### Mean nearest-neighbour distance and band gap of sheets that contain antimony

Using VASP 6.6.1 with r2SCAN, the mean nearest-neighbour distance and band gap were calculated for 15 sheets that contain antimony, and the results are collected in the table below.

<table>
<tr><th>crystal</th><th>mean nearest-neighbour distance (Å)</th><th>band gap (eV)</th></tr>
<tr><td>GaSbSe3</td><td>2.674</td><td>0.00</td></tr>
<tr><td>GaSb</td><td>2.538</td><td>0.00</td></tr>
<tr><td>Ge3Bi3SbAs2Se12</td><td>2.677</td><td>0.27</td></tr>
<tr><td>ScSnSbTe4</td><td>3.005</td><td>0.63</td></tr>
<tr><td>Cd2SbPO6</td><td>1.852</td><td>0.78</td></tr>
<tr><td>Bi3Sb2AsTe6Se3</td><td>2.912</td><td>0.86</td></tr>
<tr><td>ScSnSbSe4</td><td>2.801</td><td>0.96</td></tr>
<tr><td>Sc2Sb2Te5S</td><td>2.766</td><td>1.07</td></tr>
<tr><td>Bi5SbTe9</td><td>3.081</td><td>1.08</td></tr>
<tr><td>ScBiSb2Se6</td><td>2.733</td><td>1.11</td></tr>
<tr><td>YSnSbS4</td><td>2.747</td><td>1.12</td></tr>
<tr><td>ScSnSbS4</td><td>2.683</td><td>1.17</td></tr>
<tr><td>BiSbS2O</td><td>2.328</td><td>2.05</td></tr>
<tr><td>SbAsI3BrCl2</td><td>2.519</td><td>3.16</td></tr>
<tr><td>SbAsI3Cl3</td><td>2.493</td><td>3.23</td></tr>
</table>

The mean nearest-neighbour distance ranges from 1.852 Å for Cd2SbPO6 up to 3.081 Å for Bi5SbTe9. No clear tendency links the band gap to the mean nearest-neighbour distance in these results.